## Point defects in crystals that contain sulfur, calculated gap between filled and empty levels and defect formation energy

The table lists gap between filled and empty levels and defect formation energy for 9 point defects in crystals that contain sulfur. All values were calculated with PBE+D3(BJ) in CP2K.

| crystal | crystal structure | defect | gap between filled and empty levels (eV) | defect formation energy (eV) |
|---|---|---|---|---|
| GeSn3Se6S2 | P-3m1 | H interstitial, cell of 37 atoms | 0.00 | 0.458 |
| GaInSeS | R3m | S vacancy, cell of 27 atoms | 0.49 | 3.327 |
| Sb2SeSI2 | P2_1/m | Se-on-S antisite, cell of 24 atoms | 1.22 | 0.187 |
| Ga2In2Se3S | P3m1 | Se-on-S antisite, cell of 32 atoms | 0.51 | 0.222 |
| Bi4Te3S3 | C2/m | S vacancy (6-fold site), cell of 29 atoms | 0.00 | 2.069 |
| ZnCdP2S6 | C2 | P vacancy, cell of 29 atoms | 0.32 | 2.709 |
| Ga4TeSe2S | P3m1 | Ga vacancy (site 3 of 4), cell of 31 atoms | 0.00 | 1.208 |
| Al4Se3S | P3m1 | Se vacancy (site 1 of 3), cell of 31 atoms | 0.74 | 3.299 |
| BiSb3Te4S2 | R3m | Te vacancy (site 4 of 4), cell of 29 atoms | 0.14 | 1.796 |

The mean gap between filled and empty levels is 0.05 eV for crystals that contain tellurium, of which there are 3. For the rest it is 0.55 eV. In this table the defect formation energy and the gap between filled and empty levels show no clear relation. Each defect is neutral. Its energy assumes that atoms are exchanged with the pure elements.